# Calculated volume per atom and maximum atomic spin moment of crystals of three elements

The following table gives the volume per atom and maximum atomic spin moment of 9 crystals of three elements, as calculated in VASP 6.6.1 with PBE.

| crystal | volume per atom (Å³) | max. spin moment of an atom (μB) |
|---|---|---|
| MgCr2O4 (Cmcm) | 9.54 | 2.7 |
| Fe9Si4C2 (I-42m) | 10.10 | 0.0 |
| V2Co6P3 (Pmmn) | 11.10 | 0.0 |
| CoPt2Rh (P4/mmm) | 14.22 | 1.9 |
| Sr3CoC7 (Cmcm) | 15.21 | 1.2 |
| Ta4FeP (P4/mcc) | 15.82 | 0.0 |
| La7Co4Ni12 (I-42m) | 16.82 | 0.9 |
| Zr9Co2As4 (P4/mbm) | 18.92 | 0.0 |
| TlCo2Hg3 (Fd-3m) | 19.58 | 1.4 |

There is no clear connection between the maximum atomic spin moment and the volume per atom of these crystals.